### Table: mean nearest-neighbour distance and surface energy for films with (100) faces

All values below come from SevenNet-l3i5+D3(BJ) calculations in SevenNet and give the mean nearest-neighbour distance and surface energy of 10 films with (100) faces.

```
crystal          crystal structure    film  mean nearest-neighbour distance (Å)  surface energy (J/m²)
Sr3SiO(100)                   Pnma  10.6 Å                               2.6613                    0.6
In3As2P(100)                    C2   6.3 Å                               2.5954                    0.7
BaLiTeF(100)                P4/nmm   4.5 Å                               2.5880                    0.6
NaZnP(100)                  P4/nmm  10.0 Å                               2.5816                    0.7
BaScIO2(100)                  Cmcm   9.1 Å                               2.3948                    1.1
LiBeP(100)                  P4/nmm   9.0 Å                               2.2565                    1.1
YSc2In2N5(100)                C2/m  18.7 Å                               2.2221                    2.0
ZrO2(100)                 P4_2/nmc   3.6 Å                               2.0201                    1.1
HfO2(100)                   Pca2_1   7.9 Å                               1.9973                    1.5
LaTaSiGeO8(100)              I-4m2   6.9 Å                               1.7870                    0.8
```

Crystals with a larger mean nearest-neighbour distance tend to have a lower surface energy. Exceptions exist, among them YSc2In2N5(100) and LaTaSiGeO8(100). The mean nearest-neighbour distance of YSc2In2N5(100) is larger (2.2221 Å versus 1.7870 Å), while its surface energy is higher (2.0 J/m² versus 0.8 J/m²). The mean nearest-neighbour distance hardly separates LiBeP(100) (2.2565 Å) from YSc2In2N5(100) (2.2221 Å), yet the surface energy does: 1.1 J/m² for the first, 2.0 J/m² for the second.